**Computed band gaps for crystals of space group Cm**

The table lists the band gaps of 9 crystals of space group Cm, calculated with LDA in GPAW. The calculations rest on structures relaxed earlier with r2SCAN. The column of mean atomic mass is fixed by the composition and does not depend on the calculations.

```
crystal        mean atomic mass (u)  band gap (eV)
Si9Ge                         32.54            0.4
In2Ge2Te4S                   101.93            0.0
MnCdTe2                      105.64            0.9
HfSi2SnO8                     40.11            3.0
AlNiAg3                       81.86            0.0
Ge3Sb2Te3SeS2                 89.75            0.4
Ga3InTe2S4                    70.74            1.7
Si3Ge5C2                      47.14            0.0
Ga4In2AsP5                    61.53            0.7
```

Splitting the table into the 4 crystals that contain germanium and the rest gives a mean band gap of 0.2 eV for the first group and 1.3 eV for the second. The mean atomic mass and the band gap show no clear relation in this table. Band gaps from LDA usually lie below experiment.